Computed minimum optical phonon frequency, elastic constant C13 and bulk modulus across crystals of three elements

Using UPET 0.3.1 with PET-OMat-S, the minimum optical phonon frequency, elastic constant C13 and bulk modulus were calculated for 6 crystals of three elements, and the table below gives the values.

```
crystal,min. optical phonon at Γ (cm⁻¹),C13 (GPa),bulk modulus (GPa)
AlInSe3 (P6_3/mmc),-92,35.30,59.71
NbZn2Fe (P4/mmm),128,104.22,125.95
TaNb2P3 (P-6m2),137,129.01,189.70
AlCo6W (P-6m2),107,106.71,193.09
In3Bi2P (P3m1),18,18.02,33.83
InBiTe2 (R-3m),39,19.88,24.75
```

At one end of the range lies TaNb2P3, with an elastic constant C13 of 129.01 GPa. At the other lies In3Bi2P, with 18.02 GPa. A tendency can be seen for the bulk modulus to be higher in crystals whose elastic constant C13 is higher. An exception to the tendency is found in TaNb2P3 and AlCo6W, where the elastic constant C13 is higher for TaNb2P3 (129.01 GPa versus 106.71 GPa) while the bulk modulus of TaNb2P3 is lower (189.70 GPa versus 193.09 GPa). Taken on their own, the 3 crystals that contain indium give a mean elastic constant C13 of 24.40 GPa, against 113.31 GPa for the rest. The phonon frequencies are tabulated with imaginary values given as negative numbers, so a negative entry signals that the structure is not stable in this form.